**Table of product of resistivity and mean free path and Drude plasma energy for crystals that contain aluminium**

Calculations with PBE, performed in FLEUR, yield the product of resistivity and mean free path and Drude plasma energy of the 12 crystals that contain aluminium listed below. The crystal structures had previously been relaxed with PBEsol. No calculation enters the mean atomic mass, which is given by the formula of each crystal.

| crystal | structure | mean atomic mass (u) | resistivity × mean free path (×10⁻¹⁶ Ω m²) | Drude plasma energy (eV) |
|---|---|---|---|---|
| AlRu | CsCl type | 64 | 5.525 | 7.9 |
| AlIn | P4/mmm | 71 | 5.766 | 11.9 |
| AlNi | CsCl type | 43 | 7.251 | 7.2 |
| AlCu | R-3m | 45 | 7.577 | 8.3 |
| TiAl | WC type | 37 | 7.744 | 4.7 |
| AlCu | P4/mmm | 45 | 8.257 | 8.0 |
| AlAg | R-3m | 67 | 8.435 | 8.1 |
| TiAl | P4/mmm | 37 | 8.727 | 4.9 |
| AlCu | WC type | 45 | 12.946 | 6.2 |
| AlRh | CsCl type | 65 | 16.960 | 4.9 |
| AlCo | CsCl type | 43 | 17.208 | 4.0 |
| AlIr | CsCl type | 110 | 23.191 | 4.4 |

- With respect to the product of resistivity and mean free path, the extremes are AlIr at 23.191 ×10⁻¹⁶ Ω m² and AlRu at 5.525 ×10⁻¹⁶ Ω m².
- Crystals with a larger product of resistivity and mean free path tend to have a lower Drude plasma energy.
- An exception is AlCu (R-3m) compared with AlRu. Although AlCu (R-3m) has the larger product of resistivity and mean free path, 7.577 ×10⁻¹⁶ Ω m² against 5.525 ×10⁻¹⁶ Ω m², its Drude plasma energy of 8.3 eV is higher than the 7.9 eV of AlRu.
- The series AlCo 17.208 ×10⁻¹⁶ Ω m², AlRh 16.960 ×10⁻¹⁶ Ω m², AlIr 23.191 ×10⁻¹⁶ Ω m² differs in one element only, taken from successive periods of the same group. The product of resistivity and mean free path is not monotonic along it.